Calculated ionisation energy and electron affinity of sheets that contain selenium

Listed here are 14 sheets that contain selenium with their ionisation energy and electron affinity, calculated at the r2SCAN level using VASP. All structures had first been relaxed using PBE+D3(BJ).

```
crystal	form	ionisation energy (eV)	electron affinity (eV)
SnSe2	3 layers	6.230	5.30
InSe	turned 180°, Se over a hollow	5.881	4.50
ZrSe2	2 layers	5.832	5.26
HfSe2	2 layers	5.782	5.03
MoTeSe	2 layers	5.592	4.46
Hf2TiSe6	single layer	5.559	5.34
In6Te3Se2S	single layer	5.436	4.21
GaSe	4 layers	5.432	3.86
As2Se3	2 layers	5.296	4.39
Pt5Se8S2	2 layers	5.142	4.69
Sb2Se3	4 layers	5.138	4.20
MoSe2	5 layers	5.107	4.17
WSe2	4 layers	4.989	3.85
BiSbTe2Se	3 layers	4.915	4.46
```

Among these crystals, the electron affinity reaches its maximum of 5.34 eV for Hf2TiSe6 and its minimum of 3.85 eV for WSe2. As a tendency, the electron affinity and the ionisation energy rise together: the crystals whose electron affinity is larger are mostly those whose ionisation energy is higher. BiSbTe2Se does not fit this tendency: its electron affinity is larger than that of GaSe (4.46 eV against 3.86 eV), yet its ionisation energy is lower (4.915 eV against 5.432 eV). Another case I found runs against the trend as well. For Hf2TiSe6 the electron affinity is 5.34 eV and for InSe it is 4.50 eV, so Hf2TiSe6 has the larger electron affinity. Even so, the ionisation energy of Hf2TiSe6, 5.559 eV, is lower than that of InSe, 5.881 eV.